## Crystals of space group Pm-3m: calculated densities of states near the Fermi level

For 11 crystals of space group Pm-3m, the densities of states near the Fermi level were calculated with LDA using FLEUR MaX-R8.1, and the values are given below. The structures used here had been relaxed beforehand with PBEsol. The mean atomic mass in the table is not a result of the calculations but follows from the formula.

| crystal | mean atomic mass (u) | DOS within 0.2 eV of the Fermi level (states/eV per atom) |
|---|---|---|
| Hg4Se3S | 133.9 | 0.5 |
| Hf3InN4 | 88.3 | 0.3 |
| Hf3CuN4 | 81.9 | 0.3 |
| Cu3IrN | 79.4 | 0.7 |
| CdSn3S4 | 74.6 | 0.2 |
| Fe3ReN | 73.6 | 1.6 |
| CdNi3N | 60.5 | 0.6 |
| GaCo3N | 52.1 | 0.9 |
| Sc3InB | 52.1 | 1.1 |
| Mn3NiN | 47.5 | 1.3 |
| Ca3GeN | 41.4 | 0.8 |

For Fe3ReN a density of states near the Fermi level of 1.6 states/eV per atom was obtained, the highest in the set, and for CdSn3S4 one of 0.2 states/eV per atom, the lowest. Crystals with a higher mean atomic mass tend to have a lower density of states near the Fermi level. This tendency is not followed by Fe3ReN and Ca3GeN. Although Fe3ReN has the higher mean atomic mass (73.6 u, compared with 41.4 u for Ca3GeN), its density of states near the Fermi level of 1.6 states/eV per atom is higher than the 0.8 states/eV per atom of Ca3GeN.